The following table holds the effective hole mass and volume per atom of 8 crystals that contain gallium. Each value was obtained from a PBEsol calculation in VASP.

| crystal | hole mass (mₑ) | volume per atom (Å³) |
|---|---|---|
| Al6GaAs6P (Cm) | 0.23 | 22.52 |
| Al5GaP6 (P3m1) | 0.38 | 20.41 |
| AlGaAg2Se2S2 (C2) | 0.39 | 22.38 |
| Y6AlGaN8 (C2/m) | 0.45 | 12.92 |
| YGaN2 (Cm) | 0.66 | 14.19 |
| Sc4AlGa3In2N10 (Cm) | 0.68 | 10.64 |
| Ga2O3 (Ia-3) | 1.82 | 10.05 |
| ScGa2InO6 (P1) | 4.12 | 12.01 |

The volume per atom is largest for Al6GaAs6P (22.52 Å³). It is smallest for Ga2O3 (10.05 Å³). Where the volume per atom is larger, the effective hole mass is usually smaller. One exception is AlGaAg2Se2S2. Its volume per atom of 22.38 Å³ exceeds the 20.41 Å³ of Al5GaP6, but its effective hole mass (0.39 mₑ) is larger than that of Al5GaP6 (0.38 mₑ).